### Films with (10-10) faces, with calculated mean nearest-neighbour distance and work function

For 14 films with (10-10) faces, the mean nearest-neighbour distance and work function were calculated with PBEsol in VASP 6.6.1 and collected in the table below.

| crystal | crystal structure | film | mean nearest-neighbour distance (Å) | work function (eV) |
|---|---|---|---|---|
| BaSr(10-10) | – | 7 Å, Ba at the surface | 4.114 | 2.421 |
| CaMg2(10-10) | P6_3/mmc | 16.1 Å | 3.213 | 3.191 |
| Hf(10-10) | hcp | 10.9 Å | 3.052 | 3.982 |
| InAg5(10-10) | – | 7 Å, In at the surface | 2.838 | 4.422 |
| Pd(10-10) | hcp | 14.1 Å | 2.688 | 5.334 |
| Cu2AuSn(10-10) | – | 7 Å, Au at the surface | 2.516 | 4.926 |
| VCrSe2(10-10) | P-3m1 | 6.3 Å | 2.452 | 4.571 |
| NiCu(10-10) | R-3m | 5.0 Å | 2.404 | 4.816 |
| PdPtSi(10-10) | P-62m | 5.6 Å | 2.393 | 4.973 |
| AlNi(10-10) | R-3m | 7.0 Å | 2.360 | 4.405 |
| Ti2NCl(10-10) | P-3m1 | 5.3 Å | 2.212 | 3.384 |
| TaN(10-10) | NiAs type | 7.7 Å | 2.138 | 3.997 |
| Nb2C(10-10) | – | 8 Å, Nb at the surface | 2.136 | 3.346 |
| WN(10-10) | wurtzite | 10.0 Å | 1.986 | 4.902 |

The work function of a crystal here gave no useful indication of its mean nearest-neighbour distance. The work function was almost equal for Hf(10-10) (3.982 eV) and TaN(10-10) (3.997 eV), whereas the mean nearest-neighbour distance was distinctly different (3.052 Å and 2.138 Å). BaSr(10-10) showed the largest mean nearest-neighbour distance in the table (4.114 Å), while the smallest mean nearest-neighbour distance, 1.986 Å, was found for WN(10-10).